Results for crystals that contain lithium: minimum direct gaps

The table gives minimum direct gaps for 10 crystals that contain lithium, calculated with PBE+D3(BJ) in CP2K. Mean atomic mass is taken from the formula rather than calculated.

| crystal | minimum direct gap (eV) | mean atomic mass (u) |
|---|---|---|
| Li2O (antifluorite) | 5.6 | 10 |
| LiHO (R3m) | 4.9 | 8 |
| Li6BrClO2 (P4/mmm) | 4.9 | 19 |
| Li2S (antifluorite) | 4.5 | 15 |
| KLiBr2 (P4/mmm) | 3.5 | 51 |
| Li2O (Pn-3m) | 3.3 | 10 |
| LiGaCl4 (C2/m) | 3.2 | 36 |
| LiGaTe2 (I-42d) | 1.7 | 83 |
| SrLi4Se2F2 (P4/mmm) | 1.5 | 35 |
| Li3Bi (Fm-3m) | 1.4 | 57 |

On the whole, the mean atomic mass is lower where the minimum direct gap is larger. Not every pair follows the tendency. Li6BrClO2 has a larger minimum direct gap than Li2O (Pn-3m) (4.9 eV and 3.3 eV), but its mean atomic mass is higher (19 u and 10 u). The minimum direct gap ranges from 1.4 eV for Li3Bi to 5.6 eV for Li2O (antifluorite). Mean minimum direct gap: 4.7 eV for the 4 crystals that contain oxygen, 2.6 eV for the rest.